For this report, the density, formation energy and volume per atom of 18 crystals of space group P4/mmm that contain carbon were calculated with PET-OMat-S using UPET 0.3.1, and the results are collected in the following table. While the other values come from the calculations, the mean atomic mass is fixed by the formula of each crystal.

```
crystal    density (g/cm³)  formation energy (eV/atom)  volume per atom (Å³)  mean atomic mass (u)
Na4Mg2CS2             1.93                      −0.162                20.748                    24
TiAlCN                4.36                      −0.871                 9.601                    25
Ti2CN                 5.12                      −1.365                 9.881                    30
ZrCrCN                6.28                      −0.592                11.192                    42
Mn6AlNiC2             6.64                      −0.120                10.982                    44
NbCrCN                6.79                      −0.402                10.449                    43
Mn6ZnGeC2             7.36                      −0.126                11.088                    49
Mn2GaFeC              7.54                      −0.147                10.897                    49
Mn2FeSnC              8.47                      −0.042                11.630                    59
Fe6GeSnC2             8.49                       0.002                10.767                    55
HfNbSiC               8.56                      −0.098                15.112                    78
Co6GeSnC2             8.67                      −0.001                10.896                    57
ZrHfC2                9.53                      −0.958                12.793                    73
HfVCN                 9.84                      −0.958                10.776                    64
ZrHfCN                9.95                      −1.430                12.342                    74
TiTa3C4              12.05                      −0.740                11.007                    80
HfTa3C4              13.88                      −0.746                11.508                    96
Re6GeSnC2            15.75                       0.514                14.053                   133
```

At 15.75 g/cm³, the density of Re6GeSnC2 is the highest in the table, whereas Na4Mg2CS2 has the lowest density, with 1.93 g/cm³. The mean atomic mass and the density appear to be linked, since a higher mean atomic mass generally comes with a higher density in this set.

An example that breaks the trend is HfNbSiC, whose mean atomic mass of 78 u is higher than the 64 u of HfVCN, but whose density of 8.56 g/cm³ is lower than the 9.84 g/cm³ of HfVCN. Since the atoms of HfNbSiC take up more room than those of HfVCN (15.112 Å³ against 10.776 Å³), it ends up less dense despite its heavier atoms. Density being mean atomic mass over volume per atom, this difference in volume accounts for the result.